With MACE, the mean nearest-neighbour distance, elastic constant C12, shear modulus and formation energy were computed at the MACE-MPA-0 level for 7 crystals that contain gallium, which are collected in the following table.

| crystal | structure | mean nearest-neighbour distance (Å) | C12 (GPa) | shear modulus (GPa) | formation energy (eV/atom) |
|---|---|---|---|---|---|
| HfTaGaCo3 | P-6m2 | 2.52 | 121.78 | 55.4 | −0.3539 |
| GaInN2 | R-3m | 2.21 | 136.74 | 91.6 | 0.1457 |
| YGaIn2N4 | I4/mmm | 2.18 | 95.09 | 85.0 | −0.2960 |
| GaAg2BiO4 | P-3m1 | 2.13 | 76.86 | 22.6 | −1.0054 |
| YSc2GaN4 | P4/mmm | 2.13 | 65.09 | 109.2 | −1.3154 |
| Sc2AlGaN4 | P3m1 | 1.99 | 110.35 | 58.2 | −1.2790 |
| GaSbO4 | P3_121 | 1.86 | 16.52 | 12.3 | −1.5665 |

Of all entries, GaInN2 has the highest elastic constant C12, at 136.74 GPa, and GaSbO4 the lowest, at 16.52 GPa. For most crystals in the table, a higher elastic constant C12 is accompanied by a higher formation energy. An exception to this tendency is HfTaGaCo3: its elastic constant C12 is higher than that of YGaIn2N4 (121.78 GPa against 95.09 GPa), yet its formation energy is lower (−0.3539 eV/atom against −0.2960 eV/atom).